The distance to the site's neighbours and substitution energy of point defects in crystals that contain germanium

Here we look at 13 point defects in crystals that contain germanium. For each one, the table gives the distance to the site's neighbours and substitution energy as calculated with r2SCAN using VASP 6.6.1.

| crystal | crystal structure | defect | mean distance to neighbours (Å) | substitution energy (eV) |
|---|---|---|---|---|
| GeSnSb4Te8 | – | Bi-doped, sheet, cell of 28 atoms | 3.107 | 1.163 |
| Hf2Ge | I4/mcm | In-doped, cell of 24 atoms | 2.853 | 2.045 |
| WGe2 | I4/mmm | Sn-doped, cell of 27 atoms | 2.784 | 0.970 |
| Ge | Pm-3m | Si-doped, cell of 32 atoms | 2.592 | 0.531 |
| Si7Ge | I-42m | Sb-doped, cell of 32 atoms | 2.567 | 1.090 |
| Si4GeSn | P3m1 | Mg-doped, cell of 36 atoms | 2.536 | 1.105 |
| Fe3Ge | Fm-3m | Ni-doped, cell of 32 atoms | 2.490 | -0.683 |
| Si4GeC2 | R3m | Sn-doped, cell of 42 atoms | 2.450 | 1.892 |
| Si4GeSn2C5 | Pm | In-doped, cell of 24 atoms | 2.355 | -0.393 |
| CdGeP2 | I-42d | B-doped, cell of 32 atoms | 2.021 | 1.074 |
| Ge3N4 | I-43d | Hf-doped, cell of 28 atoms | 2.021 | -3.354 |
| ZrHfGe2O8 | I-4 | Sb-doped, cell of 24 atoms | 1.999 | 2.888 |
| Si3Ge3N8 | Pm | C-doped, cell of 28 atoms | 1.846 | 3.251 |

The largest distance to the site's neighbours belongs to Bi-doped GeSnSb4Te8, at 3.107 Å. At the other end sits C-doped Si3Ge3N8, whose distance to the site's neighbours of 1.846 Å is the smallest in the table. In this set of crystals, the substitution energy does not tell us much about the distance to the site's neighbours. The two show no clear connection. Look at Sb-doped Si7Ge next to B-doped CdGeP2. Both have about the same substitution energy (1.090 eV against 1.074 eV), but the distance to the site's neighbours is 2.567 Å for Sb-doped Si7Ge and 2.021 Å for B-doped CdGeP2.

A note on the defects: they are neutral, and their energies are for atoms exchanged with the pure elements.